Using SevenNet with SevenNet-0, we calculated the volume per atom and density of 12 crystals that contain molybdenum. The table summarises these values. The mean atomic mass follows from the formula and does not depend on the calculations.

\begin{tabular}{lrrrr}
\hline
crystal & structure & volume per atom (Å³) & mean atomic mass (u) & density (g/cm³) \\
\hline
Sr2CaMoO6 & Fm-3m & 14.6 & 40.7 & 4.646 \\
Re2MoTeO12 & P4mm & 14.1 & 49.2 & 5.799 \\
Re2WMoO12 & P4mm & 14.1 & 52.8 & 6.194 \\
MnMoCN & P-6m2 & 9.6 & 44.2 & 7.617 \\
Mo6C5 & C2/m & 11.3 & 57.8 & 8.461 \\
CoMo2 & fluorite & 15.7 & 83.6 & 8.850 \\
NbMo3 & P2/m & 16.5 & 95.2 & 9.580 \\
NbMo3 & C2/m & 16.5 & 95.2 & 9.607 \\
CoMo & P4/mmm & 12.9 & 77.4 & 9.931 \\
NiPtMo2 & Pmm2 & 14.5 & 111.4 & 12.759 \\
Ta2Mo & Fmmm & 17.4 & 152.6 & 14.527 \\
Pd3Pt5Mo4 & C2 & 15.4 & 139.9 & 15.121 \\
\hline
\end{tabular}

- The volume per atom ranges from 9.6 Å³ for MnMoCN up to 17.4 Å³ for Ta2Mo.
- Crystals with a higher mean atomic mass mostly have a larger volume per atom as well, although this is a tendency rather than a strict rule.
- Not every pair follows this. Although Mo6C5 has a higher mean atomic mass than Sr2CaMoO6 (57.8 u against 40.7 u), its volume per atom is smaller (11.3 Å³ against 14.6 Å³).

It is worth remembering that not all crystals considered here are known to be makeable. Calculations of this kind cannot settle that, and some exist only on paper.